Minimum direct gaps across crystals of two elements

I ran MS2 calculations in VASP on 13 crystals of two elements, and the table below collects their minimum direct gaps. The geometries come from an earlier relaxation with PBE+D3(BJ). Unlike the other columns, the mean atomic mass follows from the formula alone.

```
crystal,structure,minimum direct gap (eV),mean atomic mass (u)
TiO2,CdI2 type,2.986,27
SiP,Cmc2_1,1.508,30
GeF2,Pnma,4.584,37
ZrS2,CdI2 type,1.666,52
InS,R3m,1.111,73
WS2,R3m,1.979,83
WS2,P6_3/mmc,1.902,83
ZrSe2,CdI2 type,1.147,83
MoSe2,P6_3/mmc,1.489,85
RuSe2,Pa-3,0.671,86
SnSe2,CdI2 type,1.236,92
InTe,R3m,0.473,121
Sb2Te3,Pnma,0.456,125
```

Of all entries, GeF2 shows the largest minimum direct gap, 4.584 eV. At the other end is Sb2Te3, with 0.456 eV. Where the minimum direct gap is larger, the mean atomic mass is usually lower.

I note an exception in WS2 (R3m) and SiP. The minimum direct gap is 1.979 eV for WS2 (R3m) and 1.508 eV for SiP, and the mean atomic mass is 83 u and 30 u, so the mean atomic mass of WS2 (R3m) is higher. MoSe2 compared with InS is a further case. Its minimum direct gap is larger (1.489 eV vs. 1.111 eV), and its mean atomic mass is nevertheless higher (85 u vs. 73 u). I note that SiP and MoSe2 are close in minimum direct gap, 1.508 eV versus 1.489 eV, yet far apart in mean atomic mass, 30 u versus 85 u.